## Crystals that contain lithium: effective electron mass and band gap

For 11 crystals that contain lithium I calculated the effective electron mass and band gap with SCAN, using VASP, and collected the results below. Before these calculations, the structures had been relaxed with PBEsol. Mean atomic mass comes from the formula alone, not from the calculations.

```
crystal    structure  mean atomic mass (u)  electron mass (mₑ)  band gap (eV)
Li2H2SeO5       P2_1                 17.49               0.746           4.66
Li8SnO6          R-3                 18.01               0.620           4.71
CaLi2SiO4      I-42m                 18.25               0.500           6.12
Li3AsO4       Pmn2_1                 19.97               0.602           4.73
SrLi4N2     I4_1/amd                 20.48               0.298           1.35
NaLiS2      P6_3/mmc                 23.51               0.442           1.31
Li2NbSbO6     P4/mmm                 32.45               0.273           1.67
Li2TaNbO6        R-3                 38.37               0.635           3.28
NaLi3Br4       Pm-3m                 45.43               0.352           5.63
Na3LiBr4       Pm-3m                 49.44               0.337           5.12
LiSbTe2        Fd-3m                 95.97               0.212           1.00
```

Crystals with a larger effective electron mass mostly have a lower mean atomic mass, though not in every case. Li2TaNbO6 and CaLi2SiO4 go against this. Li2TaNbO6 has the larger effective electron mass of the two (0.635 mₑ against 0.500 mₑ), yet its mean atomic mass is higher: 38.37 u against 18.25 u. NaLi3Br4 and SrLi4N2 are another exception: NaLi3Br4 has the larger effective electron mass (0.352 mₑ against 0.298 mₑ), yet its mean atomic mass is higher (45.43 u against 20.48 u). The largest effective electron mass belongs to Li2H2SeO5 (0.746 mₑ), the smallest to LiSbTe2 (0.212 mₑ).